### Maximum atomic spin moment and density of states near the Fermi level for a set of point defects in crystals that contain nickel

The table lists the maximum atomic spin moment and density of states near the Fermi level of 11 point defects in crystals that contain nickel, all calculated with r2SCAN+rVV10 in VASP 6.6.1. All crystals were taken in structures that had already been relaxed with PBEsol.

```
crystal      crystal structure                                                             defect  max. spin moment of an atom (μB)  DOS within 0.4 eV of the Fermi level (states/eV per atom)
Ni5Pt2                    R-3m                                                             20% Fe                              3.02                                                      0.898
FeCo2Ni4Pt               P-4m2                                Pt-on-Fe antisite, cell of 32 atoms                              2.99                                                      0.829
FeNiPd2                   P2/m  Ni-on-Pd antisite (next to 2 Fe, 4 Ni and 6 Pd), cell of 32 atoms                              3.29                                                      0.795
FeNi                      R-3m                                   O interstitial, cell of 33 atoms                              2.82                                                      0.794
Fe5Ni3Pt2               P4/mmm                                                             20% Ru                              3.05                                                      0.785
MnFe2Ni5Pt4               P4mm                                                             20% Au                              3.83                                                      0.615
MnNiP                    P-62m                                                           16.7% Se                              3.22                                                      0.569
FeCoNiPt                  Pmmm                                                             25% Cu                              3.19                                                      0.499
CaNi2              cubic Laves                                                             25% Mn                              3.67                                                      0.486
Cr3NiSb4                 P-3m1                                                           6.25% As                              3.38                                                      0.460
Al3Ni2Cu                  P4mm                                         Mn-doped, cell of 24 atoms                              2.40                                                      0.378
```

In this set of crystals, the maximum atomic spin moment gave no clear indication of the density of states near the Fermi level. A mean density of states near the Fermi level of 0.720 states/eV per atom was found for the 6 crystals that contain iron, compared with 0.558 states/eV per atom for the remaining ones. Of the crystals in the table, Ni5Pt2 with 20% Fe had the highest density of states near the Fermi level, at 0.898 states/eV per atom, and Mn-doped Al3Ni2Cu the lowest, at 0.378 states/eV per atom.